Computed Fermi velocity, density of states near the Fermi level and mean nearest-neighbour distance of crystals that contain molybdenum

For 13 crystals that contain molybdenum, the Fermi velocity, density of states near the Fermi level and mean nearest-neighbour distance given below were calculated with PBE using VASP. The mean atomic mass is determined by the formula and is independent of the calculations.

| crystal | structure | mean atomic mass (u) | mean Fermi velocity (×10⁵ m/s) | DOS within 0.2 eV of the Fermi level (states/eV per atom) | mean nearest-neighbour distance (Å) |
|---|---|---|---|---|---|
| W2Mo | P-3m1 | 154.5 | 7.56 | 0.5 | 2.75 |
| AlMo | P4/mmm | 61.5 | 6.60 | 0.7 | 2.72 |
| CuMo | R-3m | 79.7 | 5.70 | 0.8 | 2.68 |
| CrMo2 | I4/mmm | 81.3 | 5.64 | 0.7 | 2.64 |
| TaMoC2 | R-3m | 75.2 | 5.61 | 0.5 | 2.21 |
| NbMoN | P3m1 | 67.6 | 5.30 | 0.6 | 2.13 |
| TaNbMo | I4mm | 123.3 | 4.98 | 0.9 | 2.79 |
| RuMo2 | fluorite | 97.7 | 4.14 | 1.1 | 2.59 |
| CrMoC2 | P4/mmm | 43.0 | 3.73 | 0.5 | 2.12 |
| Pd3Mo | I4/mmm | 103.8 | 3.60 | 0.8 | 2.74 |
| TiMoSe2 | P-3m1 | 75.4 | 3.50 | 0.8 | 2.59 |
| HfMoP2 | Imm2 | 84.1 | 2.95 | 0.2 | 2.51 |
| Cd3Mo | Cu3Au type | 108.3 | 2.56 | 0.5 | 3.00 |

In most pairs of crystals, the one whose mean atomic mass is higher also has the larger mean nearest-neighbour distance. Take HfMoP2 and AlMo. The mean atomic mass of HfMoP2 is higher, 84.1 u against 61.5 u, but its mean nearest-neighbour distance, 2.51 Å, is smaller than that of AlMo, 2.72 Å. Of all entries, the largest mean nearest-neighbour distance belongs to Cd3Mo (3.00 Å) and the smallest mean nearest-neighbour distance to CrMoC2 (2.12 Å).